Density and maximum zone-centre phonon frequency without LO shift: results for crystals that contain oxygen

For 9 crystals that contain oxygen, we calculated density and maximum zone-centre phonon frequency without LO shift with MACE-MPA-0 in MACE 0.3.16. The results are in the table.

| crystal | structure | density (g/cm³) | max. phonon at Γ, no LO shift (cm⁻¹) |
|---|---|---|---|
| CoCO3 | R-3c | 4.026 | 1125 |
| KLaScHfO6 | F-43m | 5.854 | 780 |
| NaTaNbAgO6 | R3 | 6.022 | 746 |
| Ba2ZrTiO6 | Fm-3m | 5.954 | 737 |
| PaBa2LaO6 | Fm-3m | 6.554 | 736 |
| Al2CoO4 | spinel | 4.270 | 695 |
| NbTlO4 | Cmmm | 7.199 | 689 |
| SrAgO2 | P4/mmm | 6.157 | 498 |
| ZnCd2HgO4 | P3m1 | 7.123 | 497 |

NbTlO4 has the highest density, at 7.199 g/cm³. CoCO3 has the lowest density, at 4.026 g/cm³. Where the maximum zone-centre phonon frequency without LO shift is higher, the density is usually lower. NaTaNbAgO6 and Al2CoO4 break the trend. With 746 cm⁻¹, the maximum zone-centre phonon frequency without LO shift of NaTaNbAgO6 is higher than the 695 cm⁻¹ of Al2CoO4. The density of NaTaNbAgO6 is higher, though: 6.022 g/cm³ against 4.270 g/cm³. Al2CoO4 and NbTlO4 have nearly the same maximum zone-centre phonon frequency without LO shift (695 cm⁻¹ and 689 cm⁻¹). Their density differs clearly: 4.270 g/cm³ against 7.199 g/cm³.